# Computed minimum direct gap and effective electron mass across crystals of space group P4mm

Using VASP with mBJ, we calculated the minimum direct gap and effective electron mass of 9 crystals of space group P4mm. The results are tabulated here. All structures had previously been relaxed at the r2SCAN level. Mean atomic mass is derived from composition, not from the calculations.

```
crystal    mean atomic mass (u)  minimum direct gap (eV)  electron mass (mₑ)
ZrTiGe2O6                 38.03                    3.204                1.37
ZrTiSn2O6                 47.25                    2.429                1.29
NaZr2BiO6                 51.04                    4.163                1.12
ZrSnO3                    51.59                    2.897                0.37
YScIn2N4                  52.44                    1.643                0.45
NaSn2BiO6                 56.54                    3.375                0.32
NaHf2BiO6                 68.49                    4.222                1.05
ZrSnPb2O6                 72.03                    3.624                0.40
NaPb2BiO6                 74.24                    1.830                0.32
```

The data show a tendency for effective electron mass to be smaller where mean atomic mass is higher. This does not hold for NaHf2BiO6 and ZrSnO3: NaHf2BiO6 has the higher mean atomic mass (68.49 u against 51.59 u), but its effective electron mass is larger (1.05 mₑ against 0.37 mₑ).